Films that contain niobium: work function and surface energy

The table lists the work function and surface energy of 8 films that contain niobium, calculated with PBEsol in VASP.

| crystal | crystal structure | film | work function (eV) | surface energy (J/m²) |
|---|---|---|---|---|
| NbAs2(110) | C2/m | 12.4 Å | 4.95 | 1.5 |
| Nb3Sn(111) | Cu3Au type | 4.8 Å | 4.62 | 1.8 |
| NbN(110) | I4_1md | 4.1 Å | 2.92 | 3.0 |
| NbAl2Ni(100) | I-4m2 | 7.5 Å | 4.06 | 2.0 |
| NbAs(110) | I4_1md | 3.6 Å | 4.34 | 2.0 |
| NbTe2(010) | C2/m | 5.5 Å | 5.14 | 0.7 |
| Nb2AsP(010) | Pc | 19.1 Å | 4.08 | 2.2 |
| NbP(11-20) | WC type | 6.6 Å | 4.10 | 2.6 |

Surface energy and work function are negatively correlated in this set: crystals whose surface energy is higher mostly have a smaller work function. Compared with NbAl2Ni(100), NbP(11-20) combines a higher surface energy (2.6 J/m² versus 2.0 J/m²) with a larger work function (4.10 eV versus 4.06 eV), contrary to the tendency stated above. The work function ranges from 2.92 eV for NbN(110) to 5.14 eV for NbTe2(010).